The following table gives the density, band gap and mean nearest-neighbour distance of 8 crystals that contain bromine, as calculated with PBE+D3(BJ) in GPAW.

| crystal | density (g/cm³) | band gap (eV) | mean nearest-neighbour distance (Å) |
|---|---|---|---|
| HfTiBrCl7 (P1) | 3.457 | 2.162 | 2.339 |
| Cs2InAgBr2Cl4 (I4/mmm) | 4.288 | 0.596 | 2.837 |
| ZrTiBr2N2 (Pmm2) | 4.600 | 1.047 | 2.259 |
| ScAgBr4 (P2/m) | 4.638 | 1.336 | 2.679 |
| HfTiBr2N2 (Pmm2) | 5.848 | 1.010 | 2.256 |
| OsI2Br2 (Cmmm) | 6.977 | 0.000 | 2.550 |
| PtAsBr (P3m1) | 8.841 | 0.000 | 2.559 |
| WAsBr (P6_3mc) | 9.482 | 0.520 | 2.570 |

For the rest of the table the mean band gap was 0.490 eV, whereas for the 3 crystals that contain titanium it was 1.406 eV. On the whole, the band gap decreased as the density increased, so that crystals with a higher density mostly had a smaller band gap. This did not hold for ScAgBr4 and Cs2InAgBr2Cl4. The density of ScAgBr4, 4.638 g/cm³, exceeded that of Cs2InAgBr2Cl4, 4.288 g/cm³, but the band gap of ScAgBr4 was larger, at 1.336 eV against 0.596 eV.

Calculations with PBE+D3(BJ) generally underestimate band gaps relative to measurement.